# Calculated formation energy, density and volume per atom of crystals that contain gold

This table holds calculated formation energy, density and volume per atom for 15 crystals that contain gold. The method was r2SCAN, run in VASP 6.6.1. The mean atomic mass is not a calculated result. It follows from the formula.

```
crystal              formation energy (eV/atom)  mean atomic mass (u)  density (g/cm³)  volume per atom (Å³)
InAu3Bi2 (I4/mmm)                        −0.043                 187.3             12.5                 24.84
InAuBi (P4/nmm)                          −0.118                 173.6             10.9                 26.48
AuBiSe2 (R-3m)                           −0.132                 141.0              9.6                 24.26
Ag2AuSn (P-6m2)                           0.108                 132.9             11.3                 19.52
ZnAu2GeTe4 (I-4)                         −0.164                 130.3              7.2                 29.87
In4AuPd (P4/mmm)                         −0.397                 127.1              9.3                 22.74
CuAg3Au2Sn6 (R-3)                        −0.011                 124.4              9.2                 22.47
ScAuTe2 (P-3m1)                          −0.779                 124.3              7.9                 25.99
Au2As3 (C2/m)                            −0.062                 123.7              9.1                 22.49
CuAuSn8 (C222)                            0.080                 121.0              8.1                 24.74
Cu3Au2Sn (C2)                             0.008                 117.2             12.7                 15.36
Cu7Ag4AuSn4 (P-43m)                       0.092                  96.8             10.0                 16.13
AuO2 (I4_1/amd)                           0.244                  76.3              9.3                 13.68
AlAuPt2F12 (P-1)                         −1.935                  52.6              6.7                 13.13
Ca4AgAuO6 (C2/m)                         −2.196                  46.8              5.7                 13.73
```

The mean atomic mass tends to follow the volume per atom. It is mostly higher where the volume per atom is larger. CuAuSn8 and Ag2AuSn break the tendency. With 24.74 Å³, the volume per atom of CuAuSn8 is larger than the 19.52 Å³ of Ag2AuSn. Its mean atomic mass, 121.0 u, is lower than the 132.9 u of Ag2AuSn. 3 crystals in the table contain bismuth. Their mean volume per atom is 25.19 Å³. The others average 19.99 Å³.